# Density of states near the Fermi level and distance to the site's neighbours for a set of point defects in crystals that contain copper

This table holds calculated density of states near the Fermi level and distance to the site's neighbours for 7 point defects in crystals that contain copper. The calculations were done in SIESTA at the vdW-DF-cx level.

```
crystal	crystal structure	defect	DOS within 0.4 eV of the Fermi level (states/eV per atom)	mean distance to neighbours (Å)
Co3Cu	P-6m2	16.7% Ni	1.035	2.45
ZnCuO2	R3m	14.3% In	0.585	2.09
InCuAgPt	Pmmm	12.5% Zn	0.346	2.84
ZnCu	CsCl type	25% Fe	0.334	2.51
SrCu2Sb2	P4/nmm	25% Bi	0.296	2.72
Cu5Au2Pd	P4/mmm	25% Hg	0.264	2.67
Li4CuAgBi2	R3m	12.5% Sn	0.092	2.99
```

Of the crystals in the table, Li4CuAgBi2 with 12.5% Sn has the largest distance to the site's neighbours (2.99 Å) and ZnCuO2 with 14.3% In the smallest (2.09 Å). Crystals with a larger distance to the site's neighbours mostly have a lower density of states near the Fermi level. Compare InCuAgPt with 12.5% Zn with Cu5Au2Pd with 25% Hg. The distance to the site's neighbours of InCuAgPt with 12.5% Zn is larger (2.84 Å against 2.67 Å), while its density of states near the Fermi level is higher (0.346 states/eV per atom against 0.264 states/eV per atom), contrary to the tendency.